For 15 crystals of space group P-4m2 that contain tin, Debye temperature and lattice parameter a were calculated with PBEsol, using VASP.

```
crystal     elastic Debye temperature (K)   a (Å)
CdSnP2                                279  4.1048
ZrTiPd2Sn2                            325  4.4014
Mg2Cu2SnSb                            331  4.3346
SiGeSn6                               230  4.4453
Si11Sn                                533  3.9058
SiGe2Sn                               324  4.1046
ZnSnAs2                               270  4.1569
TiSnC2                                427  3.4615
ZrHfSn2O8                             363  3.9570
Si7Ge8Sn                              415  3.9659
GeSnPb2                               152  4.6117
CdSnAs2                               215  4.2735
SiSnC2                                662  3.3045
GeSn2C                                297  3.9095
GeSn2Pb                               178  4.5209
```

- A smaller lattice parameter a is mostly found in crystals whose Debye temperature is higher.
- An exception: ZrTiPd2Sn2 has a higher Debye temperature than CdSnP2 (325 K against 279 K), while its lattice parameter a is larger (4.4014 Å against 4.1048 Å).
- A further exception: Mg2Cu2SnSb has a higher Debye temperature than GeSn2C, 331 K against 297 K, but its lattice parameter a is larger, 4.3346 Å against 3.9095 Å.
- Of all crystals here, SiSnC2 has the highest Debye temperature and GeSnPb2 the lowest.